## Crystals that contain indium compared by elastic constant C33 and formation energy

For 8 crystals that contain indium, we calculated the elastic constant C33 and formation energy with SevenNet-0 in SevenNet, and the results are listed in the table.

```
crystal,structure,C33 (GPa),formation energy (eV/atom)
Sc2AlGa3In2O12,R3,220.82,-2.33
LiInO,P4/mmm,233.52,-1.15
Sc3In2N5,I4/mmm,323.01,-1.07
GaIn2As2P,P3m1,86.01,-0.26
GaIn2As3,P3m1,75.77,-0.25
In2PTe,R-3m,72.40,-0.15
In3Sb2P,I-4m2,55.76,-0.11
In3SbAsN,P3m1,90.63,0.15
```

If we sort the table by elastic constant C33, Sc3In2N5 comes out on top with 323.01 GPa and In3Sb2P at the bottom with 55.76 GPa. As a rule, the crystals with a higher elastic constant C33 have a lower formation energy, though the rule is not strict. The tendency does not hold everywhere. Take Sc3In2N5 and Sc2AlGa3In2O12: Sc3In2N5 has the higher elastic constant C33, 323.01 GPa against 220.82 GPa, but its formation energy of -1.07 eV/atom is higher than the -2.33 eV/atom of Sc2AlGa3In2O12. Among the crystals that contain phosphorus, of which there are 3, the elastic constant C33 averages 71.39 GPa. The rest of the table averages 188.75 GPa.